Films with (100) faces: calculated surface energy and mean nearest-neighbour distance

Calculated values only: surface energy and mean nearest-neighbour distance of 7 films with (100) faces, obtained with MACE at the MACE-MPA-0 level.

| crystal | crystal structure | film | surface energy (J/m²) | mean nearest-neighbour distance (Å) |
|---|---|---|---|---|
| ZrSe2(100) | P2_1/c | 19.2 Å | 0.3 | 2.69 |
| TiGaSb(100) | Fdd2 | 6.7 Å | 1.0 | 2.69 |
| NbCrO4(100) | I-4m2 | 5.8 Å | 1.0 | 1.93 |
| ZrTe(100) | Pnma | 14.8 Å | 1.1 | 2.90 |
| SiGeN2O(100) | P2_1 | 19.2 Å | 1.6 | 1.70 |
| HfTiC(100) | Cmmm | 10.6 Å | 2.0 | 2.15 |
| TaW(100) | Cmmm | 6.4 Å | 3.4 | 2.72 |

Plotted against each other, surface energy and mean nearest-neighbour distance show no clear pattern for these crystals. The mean nearest-neighbour distance ranges from 1.70 Å for SiGeN2O(100) to 2.90 Å for ZrTe(100).